The table lists 15 cobalt interstitials with their defect formation energy and maximum shift of a host atom. I calculated all values with PET-OMat-S in UPET.

```
crystal      crystal structure                                                                       defect  defect formation energy (eV)  max. shift of a host atom (Å)
CoNi2Si6                  Immm                                            Co interstitial, cell of 37 atoms                          -0.1                           2.66
CoNi3Si8                 Pm-3m                                            Co interstitial, cell of 25 atoms                          -0.1                           2.65
CoCuSi4                   R-3m                                            Co interstitial, cell of 25 atoms                          -0.6                           2.33
Co                         fcc                                            Co interstitial, cell of 28 atoms                           4.6                           0.96
Co3S4                    Fd-3m                                            Co interstitial, cell of 29 atoms                           0.4                           0.39
CoAu5Sn6                 P-3m1                                            Co interstitial, cell of 37 atoms                           0.0                           0.19
Al5Co2                P6_3/mmc                                            Co interstitial, cell of 29 atoms                           0.5                           0.15
HfCoSi                    Imm2  Co interstitial, −0.75% biaxial strain in the (110) plane, cell of 25 atoms                          -1.8                           0.14
CoNiIrSi6                 Imm2                                            Co interstitial, cell of 37 atoms                          -0.3                           0.14
CoIrSi4                 P4/mmm                                            Co interstitial, cell of 25 atoms                          -0.6                           0.10
CoSi2                   I4/mmm   Co interstitial, −1.2% biaxial strain in the (001) plane, cell of 25 atoms                           0.3                           0.10
CoNiSi4                   R-3m                                            Co interstitial, cell of 25 atoms                          -0.2                           0.09
Co3NiSi8                  Cmmm                                            Co interstitial, cell of 25 atoms                          -0.5                           0.09
Zr4Co4BiSb3              P-43m                                            Co interstitial, cell of 25 atoms                           1.5                           0.08
Al6CoRu3                  P3m1                                            Co interstitial, cell of 31 atoms                          -1.7                           0.04
```

I find no clear link between the maximum shift of a host atom and the defect formation energy for these crystals. Neutral defects only. The energies assume atoms are exchanged with the pure elements.